Listed below are the bulk modulus, density of states near the Fermi level and elastic constant C11 of 6 crystals of the Cu3Au type. All values are calculated, with r2SCAN as the method and VASP as the program.

```
crystal  bulk modulus (GPa)  DOS within 0.2 eV of the Fermi level (states/eV per atom)  C11 (GPa)
CeSn3                 67.81                                                      1.277        102
VAu3                 135.16                                                      0.755        149
Ti3Hg                124.98                                                      1.213        182
ScAl3                 94.27                                                      0.288        194
TiAl3                115.90                                                      0.544        206
ZrPt3                242.90                                                      0.156        367
```

Crystals with a higher elastic constant C11 tend to have a lower density of states near the Fermi level, although the relation is not strict. This does not hold for Ti3Hg and VAu3. The elastic constant C11 is 182 GPa for Ti3Hg and 149 GPa for VAu3, while the density of states near the Fermi level is 1.213 states/eV per atom and 0.755 states/eV per atom, so the density of states near the Fermi level of Ti3Hg is higher. The values of density of states near the Fermi level are bounded by those of CeSn3 and ZrPt3, at 1.277 states/eV per atom and 0.156 states/eV per atom respectively.